## Calculated bulk modulus and minimum optical phonon frequency for crystals of space group R3m

We calculated bulk modulus and minimum optical phonon frequency for 11 crystals of space group R3m. The method was MACE-MPA-0+D3(BJ) and the program was MACE 0.3.16. The results are collected in the table below.

| crystal | bulk modulus (GPa) | min. optical phonon at Γ (cm⁻¹) |
|---|---|---|
| YSc3AlN5 | 205.4 | 118 |
| YSc3GaN5 | 197.7 | 90 |
| YSc3InN5 | 187.1 | 85 |
| Y2AlInN4 | 184.3 | 84 |
| ScZnInO4 | 138.9 | 77 |
| Al5As3P2 | 93.2 | 56 |
| Al2Ga2InSb5 | 53.4 | 29 |
| CdHgSeS | 49.8 | 25 |
| Sb4Te3S3 | 36.3 | 25 |
| ScSb3Te5S | 36.0 | 25 |
| ScSb3Te4Se2 | 32.7 | 22 |

For most crystals here, the bulk modulus and the minimum optical phonon frequency change in the same direction. A higher bulk modulus usually comes with a higher minimum optical phonon frequency. Down the group, the bulk modulus decreases at every step: YSc3AlN5 205.4 GPa, YSc3GaN5 197.7 GPa, YSc3InN5 187.1 GPa.